The table lists the mean nearest-neighbour distance, minimum optical phonon frequency and maximum zone-centre phonon frequency without LO shift of 9 crystals with the Heusler structure, calculated with PBEsol in VASP 6.6.1.

```
crystal  mean nearest-neighbour distance (Å)  min. optical phonon at Γ (cm⁻¹)  max. phonon at Γ, no LO shift (cm⁻¹)
AlFe2Mo                                2.503                              204                                   357
MgAlIr2                                2.620                              150                                   368
TiAlCu2                                2.581                              146                                   293
Zn2NiAu                                2.597                              115                                   189
ScNi2Sn                                2.675                              106                                   248
MnPd2Sb                                2.757                               99                                   165
ScPd2Sn                                2.813                               79                                   211
ScPt2Sn                                2.829                               40                                   211
TaGaPt2                                2.737                               32                                   146
```

There is a general tendency for the minimum optical phonon frequency to be lower where the mean nearest-neighbour distance is larger. The tendency does not hold for ScPd2Sn and TaGaPt2. The mean nearest-neighbour distance of ScPd2Sn, 2.813 Å, is larger than that of TaGaPt2, 2.737 Å, but its minimum optical phonon frequency, 79 cm⁻¹, is higher than the 32 cm⁻¹ of TaGaPt2. Of the crystals listed, ScPt2Sn has the largest mean nearest-neighbour distance, 2.829 Å, and AlFe2Mo has the smallest, 2.503 Å. The mean nearest-neighbour distance increases at each step of the series ScNi2Sn 2.675 Å, ScPd2Sn 2.813 Å, ScPt2Sn 2.829 Å, in which only one element changes, moving down a group of the periodic table.